# A comparison of bulk modulus, formation energy and maximum zone-centre phonon frequency without LO shift among crystals of three elements

Using r2SCAN+D4 calculations run in VASP 6.6.1, the bulk modulus, formation energy and maximum zone-centre phonon frequency without LO shift were determined for 6 crystals of three elements. The results are shown below.

| crystal | structure | bulk modulus (GPa) | formation energy (eV/atom) | max. phonon at Γ, no LO shift (cm⁻¹) |
|---|---|---|---|---|
| CsKS | half-Heusler | 17.36 | -1.2162 | 148 |
| K2IBr | P4/mmm | 17.17 | -1.9261 | 142 |
| InB3Sb4 | P-43m | 81.06 | 0.4664 | 523 |
| K4SeS | R-3m | 19.46 | -1.2748 | 183 |
| CsKTe | half-Heusler | 12.74 | -1.1712 | 86 |
| CdH2O2 | P-3m1 | 55.41 | -1.1854 | 3779 |

Sorting the crystals by bulk modulus reveals a general tendency for the maximum zone-centre phonon frequency without LO shift to be higher where the bulk modulus is higher. The trend does not hold for every pair. For InB3Sb4 the bulk modulus is 81.06 GPa, higher than the 55.41 GPa of CdH2O2, but the maximum zone-centre phonon frequency without LO shift of InB3Sb4 is 523 cm⁻¹, which is lower than the 3779 cm⁻¹ found for CdH2O2. Among all entries, the highest bulk modulus is found for InB3Sb4 and the lowest bulk modulus for CsKTe, with values of 81.06 GPa and 12.74 GPa respectively.